**Table of formation energy and lattice parameter a for crystals with the antifluorite structure that contain nickel**

This table holds calculated formation energy and lattice parameter a for 9 crystals with the antifluorite structure that contain nickel. The method is PET-OMat-S, and the program is UPET.

| crystal | formation energy (eV/atom) | a (Å) |
|---|---|---|
| In2Ni | −0.131 | 6.2326 |
| Mg2Ni | 0.050 | 6.1162 |
| Ta2Ni | 0.343 | 5.9414 |
| Ti2Ni | 0.047 | 5.8449 |
| Al2Ni | −0.442 | 5.6760 |
| Ni2Ru | 0.772 | 5.5938 |
| V2Ni | 0.454 | 5.5845 |
| Fe2Ni | 0.477 | 5.4524 |
| Ni2Si | −0.401 | 5.3068 |

Between the lattice parameter a and the formation energy there is no clear pattern here. The formation energy ranges from −0.442 eV/atom for Al2Ni up to 0.772 eV/atom for Ni2Ru.